**Defect formation energy, outward shift of the neighbours and maximum shift of a host atom in oxygen vacancies in crystals that contain oxygen**

This table holds defect formation energy, outward shift of the neighbours and maximum shift of a host atom of 7 oxygen vacancies in crystals that contain oxygen. Each value is a MACE-MPA-0 result from MACE.

| crystal | crystal structure | defect | defect formation energy (eV) | mean outward shift of neighbours (Å) | max. shift of a host atom (Å) |
|---|---|---|---|---|---|
| Ti3GeO8 | Pm | O vacancy (site 4 of 8), cell of 23 atoms | 3.82 | 0.1 | 1.403 |
| MgSn2O4 | Imma | O vacancy (3-fold site), cell of 27 atoms | 3.28 | 0.0 | 0.596 |
| Sc2AsPO8 | I-4m2 | O vacancy (next to 1 P), cell of 47 atoms | 4.52 | -0.1 | 0.205 |
| InCu7O4 | P2/m | O vacancy (3-fold site), cell of 23 atoms | 2.18 | -0.3 | 0.371 |
| Ba2HfTiO6 | Amm2 | O vacancy (next to 1 Hf and 1 Ti), cell of 29 atoms | 5.82 | 0.1 | 0.116 |
| Y2TaNbO8 | P2 | O vacancy (site 2 of 4), cell of 23 atoms | 5.68 | 0.2 | 0.187 |
| NbRuO4 | Cmmm | O vacancy (next to 1 Nb and 2 Ru), cell of 23 atoms | 3.68 | -0.2 | 0.271 |

Of all entries, the O vacancy in Ba2HfTiO6 shows the highest defect formation energy (5.82 eV) and the O vacancy in InCu7O4 the lowest (2.18 eV). As a rule, where the maximum shift of a host atom is larger, the defect formation energy is lower. The O vacancy in Ti3GeO8 and the O vacancy in InCu7O4 go against this. The O vacancy in Ti3GeO8 has the larger maximum shift of a host atom (1.403 Å against 0.371 Å), yet its defect formation energy is higher: 3.82 eV against 2.18 eV. All defects here are neutral, and atoms are exchanged with the pure elements.